The table lists refractive index and Debye temperature for 11 crystals of three elements, calculated with PBEsol in the unnamed code.

```
crystal           long-wavelength refractive index  elastic Debye temperature (K)
Al2GaN3 (Cmc2_1)                             2.227                         777.12
Hf3Si3N8 (R3)                                2.591                         459.03
Al5As2P3 (I-4m2)                             2.962                         458.01
Hf2GeN4 (I-42d)                              2.791                         411.66
MgHfF6 (R-3)                                 1.417                         388.49
Sr3PbO4 (Pm-3m)                              2.474                         370.10
SrCa2O3 (Immm)                               1.968                         355.35
Lu2SO2 (Ima2)                                2.333                         334.48
ZnBeTe2 (Pmc2_1)                             2.855                         267.81
ScI3O9 (P6_3)                                2.081                         257.65
MgPb2Br6 (P-31m)                             2.237                         153.18
```

Within these crystals, Debye temperature says little about refractive index.